A table of fluorine vacancies with maximum shift of a host atom, defect formation energy and outward shift of the neighbours

The table below has 8 fluorine vacancies in it. The columns are maximum shift of a host atom, defect formation energy and outward shift of the neighbours. None of it is measured. It all comes from SevenNet-l3i5 runs in SevenNet.

\begin{tabular}{lrrrrr}
\hline
crystal & crystal structure & defect & max. shift of a host atom (Å) & defect formation energy (eV) & mean outward shift of neighbours (Å) \\
\hline
NaMgF3 & Pnma & F vacancy (4-fold site), cell of 39 atoms & 0.210 & 5.56 & 0.178 \\
RbF & P6\_3/mmc & F vacancy, cell of 31 atoms & 0.217 & 4.26 & 0.170 \\
BaZnAsF & P4/nmm & F vacancy, cell of 31 atoms & 0.180 & 5.13 & 0.164 \\
LaMg2Te3F & P-6m2 & F vacancy, +1.6\% biaxial strain in the (0001) plane, cell of 27 atoms & 0.159 & 4.89 & 0.159 \\
BaSn2PbF8 & – & F vacancy (site 3 of 4), sheet, cell of 23 atoms & 0.625 & 4.15 & 0.035 \\
CaPbF4 & R-3m & F vacancy (next to 1 Ca, 6 F and 3 Pb), −1\% biaxial strain in the (0001) plane, cell of 23 atoms & 0.350 & 4.82 & -0.012 \\
BaSr3F8 & Pm-3m & F vacancy, cell of 23 atoms & 0.133 & 6.19 & -0.019 \\
LaOF & R-3m & F vacancy, cell of 23 atoms & 0.084 & 6.23 & -0.032 \\
\hline
\end{tabular}

For the maximum shift of a host atom, the two ends are the F vacancy in BaSn2PbF8 at 0.625 Å and the F vacancy in LaOF at 0.084 Å. The maximum shift of a host atom and the defect formation energy mostly pull in opposite directions. The crystals with the larger maximum shift of a host atom tend to have the lower defect formation energy. The trend isn't perfect. Compare the F vacancy in NaMgF3 with the F vacancy in LaMg2Te3F. Maximum shift of a host atom: 0.210 Å and 0.159 Å. Defect formation energy: 5.56 eV and 4.89 eV. So the F vacancy in NaMgF3 has the larger maximum shift of a host atom, but its defect formation energy is higher.

These are neutral defects. Any atom added or removed comes from or goes to the pure element.